Films with (010) faces and their computed mean nearest-neighbour distance, surface energy, band gap and ionisation energy

The table below lists mean nearest-neighbour distance, surface energy, band gap and ionisation energy for 8 films with (010) faces, all calculated with LDA in VASP.

```
crystal           crystal structure   film  mean nearest-neighbour distance (Å)  surface energy (J/m²)  band gap (eV)  ionisation energy (eV)
TiZnMoO6(010)                    Cm  7.3 Å                                 1.80                   0.76           2.54                     7.1
MgZnO2(010)                      Cm  4.9 Å                                 1.88                   1.48           2.13                     5.9
Ta2O5(010)                     Cmmm  6.5 Å                                 1.92                   0.94           1.86                     5.9
ZrHfO4(010)                    Pmmn  5.3 Å                                 2.07                   2.05           2.42                     4.9
LaYO3(010)                   P2_1/m  3.7 Å                                 2.16                   1.19           3.14                     4.9
GaAl3As4(010)                    Cm  6.0 Å                                 2.42                   0.85           0.89                     5.6
ZnCd2Hg3Te6(010)                 Cm  6.7 Å                                 2.69                   0.29           1.37                     5.4
CdSb(010)                      Pbca  4.1 Å                                 2.74                   0.43           0.86                     4.7
```

- Looking at the band gap, LaYO3(010) sits at the top with 3.14 eV, while CdSb(010) is at the bottom with 0.86 eV.
- There is a clear tendency in the table for a larger mean nearest-neighbour distance to come with a smaller band gap.
- The tendency does not hold for LaYO3(010) and MgZnO2(010). The mean nearest-neighbour distance is 2.16 Å for LaYO3(010) and 1.88 Å for MgZnO2(010), while the band gap is 3.14 eV and 2.13 eV respectively, so the band gap of LaYO3(010) is larger.
- The 5 crystals that contain oxygen have a mean band gap of 2.42 eV, and the others one of 1.04 eV.